### Computed volume per atom and density for crystals of space group Cmmm

For this table we took 17 crystals of space group Cmmm and ran PBE calculations in the unnamed code to get their volume per atom and density. Unlike the other columns, the mean atomic mass needed no calculation, since the formula fixed it.

<table>
<tr><th>crystal</th><th>mean atomic mass (u)</th><th>volume per atom (Å³)</th><th>density (g/cm³)</th></tr>
<tr><td>Ni3Cu2AgSn2</td><td>81</td><td>14.5</td><td>9.30</td></tr>
<tr><td>HfSnO4</td><td>60</td><td>12.7</td><td>7.84</td></tr>
<tr><td>LaGa2Ni</td><td>84</td><td>20.1</td><td>6.96</td></tr>
<tr><td>BiSbSe2O2</td><td>87</td><td>21.7</td><td>6.66</td></tr>
<tr><td>ZrCr3N4</td><td>38</td><td>9.8</td><td>6.39</td></tr>
<tr><td>Ba3Zr2SnO9</td><td>57</td><td>14.9</td><td>6.36</td></tr>
<tr><td>NbRuO4</td><td>43</td><td>11.5</td><td>6.23</td></tr>
<tr><td>BiSbS2O2</td><td>71</td><td>19.6</td><td>6.04</td></tr>
<tr><td>MgIn2Sn</td><td>93</td><td>25.8</td><td>5.99</td></tr>
<tr><td>NbInO4</td><td>45</td><td>12.7</td><td>5.90</td></tr>
<tr><td>W2MoO9</td><td>51</td><td>15.3</td><td>5.51</td></tr>
<tr><td>TiV</td><td>49</td><td>15.2</td><td>5.40</td></tr>
<tr><td>RbKFe4As4</td><td>65</td><td>20.4</td><td>5.27</td></tr>
<tr><td>YNbO4</td><td>41</td><td>13.5</td><td>5.04</td></tr>
<tr><td>ZrTi3O8</td><td>30</td><td>11.2</td><td>4.47</td></tr>
<tr><td>Te2SO9</td><td>36</td><td>13.6</td><td>4.38</td></tr>
<tr><td>AlCuF4</td><td>28</td><td>13.4</td><td>3.44</td></tr>
</table>

On the whole, density and mean atomic mass moved together here. Where the density was higher, the mean atomic mass was mostly higher. One exception was ZrCr3N4 against RbKFe4As4. ZrCr3N4 had the higher density (6.39 g/cm³ against 5.27 g/cm³), yet its mean atomic mass was lower, 38 u against 65 u. The atoms of RbKFe4As4 were heavier than those of ZrCr3N4, yet RbKFe4As4 came out less dense. That was because each atom occupied more volume, 20.4 Å³ compared with 9.8 Å³. For density, the range ran from 3.44 g/cm³ for AlCuF4 up to 9.30 g/cm³ for Ni3Cu2AgSn2. Averaged over the 4 crystals that contain tin, the density came to 7.37 g/cm³, and over the rest to 5.51 g/cm³.